### Densities, computed for crystals that contain hydrogen

VASP calculations with PBE+D4 supplied the densities of the 9 crystals that contain hydrogen tabulated below. Mean atomic masses in the table come directly from the formulas, not from the calculations.

```json
[
  {"crystal": "LiHO", "structure": "P4/nmm", "mean atomic mass (u)": 7.98, "density (g/cm³)": 1.504},
  {"crystal": "MgH2", "structure": "rutile", "mean atomic mass (u)": 8.77, "density (g/cm³)": 1.471},
  {"crystal": "MgH2O2", "structure": "P-3m1", "mean atomic mass (u)": 11.66, "density (g/cm³)": 2.421},
  {"crystal": "NaH", "structure": "rock salt", "mean atomic mass (u)": 12.00, "density (g/cm³)": 1.448},
  {"crystal": "NaHF2", "structure": "R-3m", "mean atomic mass (u)": 15.50, "density (g/cm³)": 2.115},
  {"crystal": "MgZnH4O4", "structure": "C2/m", "mean atomic mass (u)": 15.77, "density (g/cm³)": 3.260},
  {"crystal": "ZnH2O2", "structure": "P-3m1", "mean atomic mass (u)": 19.88, "density (g/cm³)": 4.061},
  {"crystal": "AgHF2", "structure": "R-3m", "mean atomic mass (u)": 36.72, "density (g/cm³)": 4.227},
  {"crystal": "Sr2HN", "structure": "R-3m", "mean atomic mass (u)": 47.56, "density (g/cm³)": 4.053}
]
```

A higher density goes, on the whole, with a higher mean atomic mass. Against the trend, LiHO combines a higher density than NaH (1.504 g/cm³ versus 1.448 g/cm³) with a lower mean atomic mass (7.98 u versus 12.00 u). Density is mean atomic mass over volume per atom. The atoms of NaH are heavier than those of LiHO, but each takes up 13.8 Å³ rather than 8.8 Å³, so NaH ends up less dense. ZnH2O2 and Sr2HN have nearly the same density, 4.061 g/cm³ and 4.053 g/cm³, but clearly different mean atomic masses, 19.88 u and 47.56 u.